Table: band gaps for crystals of space group Imm2 that contain oxygen

For 14 crystals of space group Imm2 that contain oxygen, the band gaps listed here were calculated with LDA, using SIESTA. The structures used here were not relaxed with the same method. They had been relaxed with r2SCAN first. A note on the mass column. No calculation is needed for it. It comes from the chemical formula alone.

```
crystal       band gap (eV)  mean atomic mass (u)
BaSrZr2O6               3.3                  50.3
Sr2CdWO6                2.9                  56.7
K2TaNbO6                1.9                  44.8
Zr2SiGeO8               1.8                  34.3
Mg2Zn3O5                1.6                  32.5
SiGeSn2O8               1.5                  38.8
AgAu3Bi4O8              1.1                 103.9
Al4AgAu3O8              0.7                  58.4
HfGa2Cu2SnO8            0.0                  49.4
SrCaTa2O6               0.0                  58.6
In4AgAu3O8              0.0                  80.4
TiWSi2O8                0.0                  34.7
HfIn2Cu2SnO8            0.0                  55.9
HfAl2Cu2SnO8            0.0                  43.3
```

In this table, knowing the mean atomic mass of a crystal tells you little about its band gap. The two are not clearly linked.